Table of formation energy and mean nearest-neighbour distance for crystals of space group P4/mmm

Calculated values (revPBE, SIESTA) of the formation energy and mean nearest-neighbour distance for 15 crystals of space group P4/mmm follow. The mean atomic mass is not a calculated result. It follows from the formula.

```
crystal	mean atomic mass (u)	formation energy (eV/atom)	mean nearest-neighbour distance (Å)
InAg6Sn	110.09	0.00	3.0229
CsCd4As3	100.91	-0.29	2.9231
BaIn4Si3	85.11	-0.01	2.9013
Cd2SeS	83.96	-0.51	2.8405
Hf2SnPbO6	77.89	-2.46	2.2566
Al2RhRu	64.49	-0.91	2.6019
Ba2TiPbO6	62.57	-2.37	2.2219
TiAlBi2O6	58.88	-1.89	2.0909
FeNi	57.27	-0.08	2.5455
MnCd3O4	57.02	-1.05	2.3728
NaInO	51.27	-0.92	2.3483
K2TaNbO6	44.80	-2.51	2.1906
Na2TaNbO6	41.58	-2.49	2.1640
Sr2ZrTiO6	41.03	-3.17	2.1778
NbSF2	40.74	-2.17	2.1372
```

Where the formation energy is higher, the mean nearest-neighbour distance is mostly larger too. TiAlBi2O6 and K2TaNbO6 do not fit. The formation energy is higher for TiAlBi2O6 (−1.89 eV/atom against −2.51 eV/atom), while the mean nearest-neighbour distance of TiAlBi2O6 is smaller (2.0909 Å against 2.1906 Å). FeNi has a higher formation energy than Cd2SeS (−0.08 eV/atom against −0.51 eV/atom), yet a smaller mean nearest-neighbour distance (2.5455 Å against 2.8405 Å). This pair is a further exception. Of all entries, InAg6Sn has the largest mean nearest-neighbour distance, at 3.0229 Å, and TiAlBi2O6 the smallest, at 2.0909 Å.